For 15 crystals that contain platinum, we calculated the minimum direct gaps with r2SCAN+rVV10 as implemented in VASP 6.6.1. Before these calculations, the structures were relaxed with PBE+D3(BJ), which is a different method. The mean atomic mass follows from the formula alone and does not come from the calculations.

| crystal | structure | mean atomic mass (u) | minimum direct gap (eV) |
|---|---|---|---|
| TiPtS4 | C2/m | 62 | 0.469 |
| ZrPtS4 | C2/m | 69 | 0.902 |
| PtSn2S6 | P-3m1 | 69 | 1.681 |
| ZrPtP2Cl2 | Pm | 70 | 0.294 |
| PtSn2SeS5 | P3m1 | 75 | 1.581 |
| PtO2 | P6_3mc | 76 | 2.188 |
| Hf2PtSnS8 | P2/m | 77 | 1.008 |
| TiPtSe2S2 | P2/m | 78 | 0.412 |
| HfPtS4 | C2/m | 84 | 0.950 |
| HfPtS4 | P2/m | 84 | 1.128 |
| ZrPtSe2S2 | Pm | 85 | 0.819 |
| PtSnSe2S2 | Pm | 89 | 0.745 |
| PtSnSe2S2 | C2/m | 89 | 1.089 |
| PtSnSe3S | Pm | 97 | 0.326 |
| HfPtSe2S2 | P2/m | 99 | 0.864 |

Of all crystals listed, PtO2 has the largest minimum direct gap (2.188 eV), while ZrPtP2Cl2 has the smallest minimum direct gap (0.294 eV). We find no clear link between the minimum direct gap and the mean atomic mass in this set. In the series TiPtS4 0.469 eV, ZrPtS4 0.902 eV, HfPtS4 (C2/m) 0.950 eV, one element moves down a group of the periodic table, and the minimum direct gap rises at each step.